**Project table of gold-doped crystals with distance to the site's neighbours, change in volume per atom and substitution energy**

We ran MACE-MPA-0 calculations in MACE 0.3.16 on 17 gold-doped crystals and collected their distance to the site's neighbours, change in volume per atom and substitution energy in the table below.

```
crystal     crystal structure                      defect  mean distance to neighbours (Å)  change in volume (%)  substitution energy (eV)
Y3Pd4                     R-3  Au-doped, cell of 28 atoms                             3.00                  0.49                       0.1
GeTe                      R3m  Au-doped, cell of 32 atoms                             3.16                  0.82                       0.3
IrMo3                   Pm-3n  Au-doped, cell of 32 atoms                             2.80                  0.81                       1.3
SrZn2P2                 P-3m1  Au-doped, cell of 30 atoms                             2.63                  1.07                       0.6
Ge3N4                   Fd-3m  Au-doped, cell of 28 atoms                             2.13                  2.22                       4.4
FeCo                CsCl type  Au-doped, cell of 32 atoms                             2.59                  2.02                       1.5
HfPd2                  I4/mmm  Au-doped, cell of 27 atoms                             2.89                  0.44                       0.0
Ni4W                     I4/m  Au-doped, cell of 30 atoms                             2.64                  2.19                       0.9
PtMo3                   Pm-3n  Au-doped, cell of 32 atoms                             2.82                  0.25                       1.2
Co3NiSi4                   R3  Au-doped, cell of 32 atoms                             2.63                  2.65                       2.8
LuScPt2Bi2                R3m  Au-doped, cell of 24 atoms                             2.92                  1.09                       1.2
ScAg                CsCl type  Au-doped, cell of 32 atoms                             2.95                 −0.21                      −1.1
HgPt5P                 P4/mmm  Au-doped, cell of 28 atoms                             2.92                  0.66                       0.2
CoSi2                fluorite  Au-doped, cell of 24 atoms                             2.54                  3.96                       2.4
PtRu2                     R32  Au-doped, cell of 24 atoms                             2.78                  1.20                       1.3
MnFeNi5Pt                Immm  Au-doped, cell of 32 atoms                             2.59                  0.58                       1.1
ZnSe              zinc blende  Au-doped, cell of 32 atoms                             2.61                  1.42                       1.8
```

There is a rough trend in the table: a larger change in volume per atom mostly comes with a higher substitution energy. For Au-doped GeTe and Au-doped PtMo3 the rule breaks down. The change in volume per atom is 0.82 % for Au-doped GeTe and 0.25 % for Au-doped PtMo3, while the substitution energy is 0.3 eV for Au-doped GeTe and 1.2 eV for Au-doped PtMo3, so the substitution energy of Au-doped GeTe is lower.

Au-doped Ni4W and Au-doped IrMo3 are another exception: Au-doped Ni4W has the larger change in volume per atom (2.19 % against 0.81 %), yet its substitution energy is lower (0.9 eV against 1.3 eV). For Au-doped Ge3N4 the change in volume per atom is 2.22 % and the substitution energy is 4.4 eV. For Au-doped Ni4W the change in volume per atom is almost the same, 2.19 %, but the substitution energy is 0.9 eV. Keep in mind that the defects are neutral and that their energies assume atoms are exchanged with the pure elements.